Computed surface energy, density of states near the Fermi level and mean nearest-neighbour distance for films with (100) faces

Below are 20 films with (100) faces. For each one the table gives the surface energy, density of states near the Fermi level and mean nearest-neighbour distance, as calculated with PBE in the unnamed code.

| crystal | crystal structure | film | surface energy (J/m²) | DOS within 0.2 eV of the Fermi level (states/eV per atom) | mean nearest-neighbour distance (Å) |
|---|---|---|---|---|---|
| Si3GeC2(100) | I-4m2 | 8.2 Å | 1.130 | 0.197 | 1.961 |
| Al6Co(100) | C2/m | 8.6 Å | 0.881 | 0.471 | 2.483 |
| TaWO4(100) | P-42_1m | 7.5 Å | 1.155 | 0.168 | 1.955 |
| Ba2TiMnSb4(100) | I-4m2 | 4.4 Å | 0.576 | 0.507 | 2.920 |
| PdPt5Si3(100) | C2 | 6.1 Å | 1.298 | 0.288 | 2.440 |
| TiSi(100) | Pnma | 16.3 Å | 2.329 | 0.517 | 2.473 |
| LaGa2Ni(100) | Cmmm | 8.5 Å | 1.143 | 0.979 | 2.592 |
| GaBi(100) | P4/nmm | 7.0 Å | 0.404 | 0.563 | 2.881 |
| LaScTe(100) | P4/nmm | 6.7 Å | 0.816 | 1.337 | 3.117 |
| LaAl3Ag(100) | I4mm | 10.9 Å | 1.109 | 0.518 | 2.747 |
| NiPdGe2(100) | Pmn2_1 | 3.6 Å | 0.990 | 0.550 | 2.478 |
| ZrTiSi2(100) | Pmn2_1 | 5.6 Å | 1.816 | 0.544 | 2.503 |
| NiPdSiGe(100) | Pmn2_1 | 8.4 Å | 1.271 | 0.455 | 2.353 |
| CoNi2Si6(100) | I4/mmm | 7.6 Å | 1.363 | 0.279 | 2.322 |
| LuNi2Ge2(100) | I4/mmm | 6.0 Å | 1.504 | 0.670 | 2.436 |
| Rh5Ir(100) | C2/m | 19.9 Å | 2.059 | 1.422 | 2.687 |
| ZrHfCN(100) | Pmn2_1 | 4.8 Å | 2.700 | 0.586 | 2.106 |
| Si4Ge5Pb(100) | I-4m2 | 4.1 Å | 0.631 | 0.362 | 2.457 |
| HfWO4(100) | P-1 | 15.0 Å | 1.644 | 0.318 | 2.029 |
| VTeO(100) | Cmmm | 6.4 Å | 0.088 | 0.437 | 2.067 |

The highest density of states near the Fermi level in the table belongs to Rh5Ir(100) (1.422 states/eV per atom). The lowest density of states near the Fermi level belongs to TaWO4(100) (0.168 states/eV per atom). Crystals with a higher density of states near the Fermi level tend to have a larger mean nearest-neighbour distance as well, though there are exceptions. Exceptions exist. Take LuNi2Ge2(100): its density of states near the Fermi level, 0.670 states/eV per atom, is higher than that of Ba2TiMnSb4(100), 0.507 states/eV per atom. Yet its mean nearest-neighbour distance, 2.436 Å, is smaller than that of Ba2TiMnSb4(100), 2.920 Å. The same happens with ZrHfCN(100) and Al6Co(100): ZrHfCN(100) has a higher density of states near the Fermi level than Al6Co(100) (0.586 states/eV per atom vs. 0.471 states/eV per atom) but a smaller mean nearest-neighbour distance (2.106 Å vs. 2.483 Å). Splitting the table, the 3 entries that contain lanthanum come out at a mean density of states near the Fermi level of 0.945 states/eV per atom, compared with 0.490 states/eV per atom for the remainder.